The formation energy and density of states near the Fermi level of crystals that contain boron

The table below lists the formation energy and density of states near the Fermi level of 17 crystals that contain boron, calculated with PBEsol in Quantum ESPRESSO. Whereas the other quantities were calculated, the mean atomic mass is fixed by the chemical formula.

| crystal | formation energy (eV/atom) | mean atomic mass (u) | DOS within 0.2 eV of the Fermi level (states/eV per atom) |
|---|---|---|---|
| MnCoNi2B2 (Fmm2) | -0.31 | 42 | 0.8 |
| CrB (Pnma) | -0.55 | 31 | 0.8 |
| Li3Ti2Ir3B (R3m) | -0.31 | 78 | 0.6 |
| Co2NiPtB4 (Pm) | -0.25 | 52 | 0.5 |
| ScCo3B2 (P6/mmm) | -0.59 | 41 | 0.5 |
| MnWMoB2 (Cmmm) | -0.49 | 71 | 0.5 |
| Ta4BC (I422) | -0.37 | 124 | 0.5 |
| Hf5B4C (R-3m) | -0.54 | 95 | 0.5 |
| Ta2B (I4/mcm) | -0.56 | 124 | 0.5 |
| Zr2Hf3B4N (R3m) | -0.76 | 78 | 0.4 |
| TaB2 (P6/mmm) | -0.71 | 68 | 0.3 |
| MnFeB8 (P2/m) | -0.28 | 20 | 0.2 |
| AlBPN (Pmm2) | -0.43 | 21 | 0.2 |
| AlB3Sb2N2 (P3m1) | 0.23 | 41 | 0.2 |
| AlB4P2N3 (Cm) | -0.54 | 17 | 0.1 |
| LaB6 (Pm-3m) | -0.56 | 29 | 0.1 |
| GaB2SbN4 (Amm2) | -0.04 | 34 | 0.1 |

Of the crystals in the table, AlB3Sb2N2 has the highest formation energy (0.23 eV/atom) and Zr2Hf3B4N the lowest (-0.76 eV/atom). For the crystals considered here, the mean atomic mass and the formation energy vary largely independently of each other.